# Surface energy and ionisation energy for films that contain zinc

Below are the surface energy and ionisation energy of 13 films that contain zinc, each obtained from a PBE calculation in VASP 6.6.1.

\begin{tabular}{lrrrr}
\hline
crystal & crystal structure & film & surface energy (J/m²) & ionisation energy (eV) \\
\hline
ZnBi(010) & Pbca & 8.1 Å & 0.11 & 4.306 \\
ZnSb(010) & Pbca & 11.7 Å & 0.32 & 4.399 \\
Mg3ZnO4(110) & P4/mmm & 4.3 Å & 0.80 & 4.929 \\
ZnS2(001) & Pa-3 & 6.0 Å & 0.13 & 5.227 \\
Zn2CdTe3(11-20) & P3m1 & 8.9 Å & 0.20 & 5.275 \\
MgZnCd2Te4(010) & Cm & 11.5 Å & 0.22 & 5.378 \\
ZnCdTe2(11-20) & P3m1 & 9.0 Å & 0.15 & 5.425 \\
Mg2ZnCdO4(010) & Amm2 & 16.0 Å & 0.89 & 5.599 \\
Zn2Cd3TeSe4(010) & Cm & 8.6 Å & 0.24 & 5.629 \\
Zn2CdSe3(010) & Imm2 & 6.2 Å & 0.32 & 5.749 \\
CdZnS2(10-10) & P6\_3mc & 3.5 Å & 0.24 & 5.795 \\
Zn3Cd2TeS4(11-20) & R3m & 4.1 Å & 0.14 & 5.964 \\
ZnS(11-20) & wurtzite & 3.8 Å & 0.29 & 6.307 \\
\hline
\end{tabular}

The ionisation energy and the surface energy show no consistent connection here. Averaged over the 3 crystals that contain magnesium, the surface energy is 0.64 J/m². Averaged over the others, it is 0.21 J/m².